This table holds calculated values of the band gap and mean nearest-neighbour distance for 11 single layers, obtained with PBE in the unnamed plane-wave code.

```
crystal        band gap (eV)  mean nearest-neighbour distance (Å)
Bi2Sb2Te3Se2S            0.7                                2.876
TaSbBr                   0.0                                2.758
TaAsBr                   0.0                                2.623
BiSb3S6                  1.2                                2.552
TaPBr                    0.0                                2.552
Mo2TeSe2S                0.0                                2.552
PtSn2Se3S3               1.0                                2.540
Sb2Se2O                  0.0                                2.527
Pt2Sn2Se5S3              1.4                                2.515
Ga4Te2SeS                1.3                                2.493
Al2Cl5F                  5.3                                2.164
```

Crystals with a larger mean nearest-neighbour distance tend to have a smaller band gap, though the relation is not strict. Bi2Sb2Te3Se2S and TaPBr go against this tendency: Bi2Sb2Te3Se2S has the larger mean nearest-neighbour distance (2.876 Å against 2.552 Å), yet its band gap is larger (0.7 eV against 0.0 eV). For the crystals that contain tantalum, 3 in number, the mean band gap is 0.0 eV, while the remaining crystals average 1.4 eV.